Calculated maximum atomic spin moment and formation energy for crystals that contain chromium

Calculations with PBE+U in VASP 6.6.1 gave the maximum atomic spin moment and formation energy of the 9 crystals that contain chromium listed here.

| crystal | structure | max. spin moment of an atom (μB) | formation energy (eV/atom) |
|---|---|---|---|
| BaCr2B2O7 | C2 | 2.84 | -2.581 |
| K3CrNiO4 | Cmcm | 2.86 | -1.543 |
| Cs2RbCr2F9 | P6_3/mmc | 2.89 | -3.107 |
| CrTlAg2F6 | P4/mnc | 2.92 | -2.089 |
| Li2VCr3O8 | C2/m | 2.92 | -2.391 |
| Na2Cr2O3F2 | C2/m | 2.92 | -2.260 |
| Y2CrMoO7 | Imma | 2.98 | -3.059 |
| MnZnCrO4 | C2/c | 3.87 | -2.117 |
| Mn3CrSiO7 | P6_3 | 4.51 | -2.352 |

Of all entries, the maximum atomic spin moment of Mn3CrSiO7 was largest (4.51 μB), and that of BaCr2B2O7 was smallest (2.84 μB). In these results, formation energy and maximum atomic spin moment did not appear to be related in any clear way.